Calculations with LAK in VASP 6.6.1 gave the densities of states near the Fermi level of 12 crystals that contain titanium. The table below shows the results. All structures were first relaxed with PBE. The values were then calculated on these structures. The mean atomic mass is not a calculated result. It follows from the chemical formula.

\begin{tabular}{lrrr}
\hline
crystal & structure & DOS within 0.2 eV of the Fermi level (states/eV per atom) & mean atomic mass (u) \\
\hline
SrTiRuPbO6 & P4mm & 0.11 & 54 \\
ScTiBi2O6 & R3 & 0.21 & 61 \\
Ti4VC5 & R-3m & 0.23 & 30 \\
Ti2CN & P4/mmm & 0.30 & 30 \\
Ti3VB4 & Pm & 0.44 & 30 \\
Ti2NbN3 & P-3m1 & 0.44 & 38 \\
TiNbSi2 & Cmmm & 0.45 & 49 \\
Ti2P4S & P-6m2 & 0.60 & 36 \\
Ti3GeS4O & P-6m2 & 0.60 & 40 \\
Ti6Sn2B & P-62m & 0.60 & 59 \\
HfTiCo3Si3Ge & Pm & 0.61 & 62 \\
TiAlCoNi & Pmmm & 0.80 & 48 \\
\hline
\end{tabular}

Of the crystals in the table, TiAlCoNi has the highest density of states near the Fermi level, at 0.80 states/eV per atom. SrTiRuPbO6 has the lowest, at 0.11 states/eV per atom. In this table, the density of states near the Fermi level and the mean atomic mass show no clear relation. The table holds 3 crystals that contain oxygen. The mean density of states near the Fermi level is 0.31 states/eV per atom for these and 0.50 states/eV per atom for the rest.